Calculated lattice parameter a and Poisson's ratio of crystals with the fcc structure

The following table collects lattice parameter a and Poisson's ratio for 6 crystals with the fcc structure. These are calculated values, obtained with revPBE using SIESTA.

| crystal | a (Å) | Poisson's ratio |
|---|---|---|
| Au | 4.2076 | 0.42 |
| Co | 3.5474 | 0.30 |
| Ag | 4.2054 | 0.36 |
| Ni | 3.5458 | 0.30 |
| Pt | 3.9822 | 0.40 |
| Cu | 3.6624 | 0.34 |

If we compare the Poisson's ratio with the lattice parameter a, we see a general tendency for a higher Poisson's ratio to come with a larger lattice parameter a. Pt and Ag are one example that goes against this tendency. Pt has the higher Poisson's ratio (0.40 against 0.36), but its lattice parameter a is smaller: 3.9822 Å against 4.2054 Å.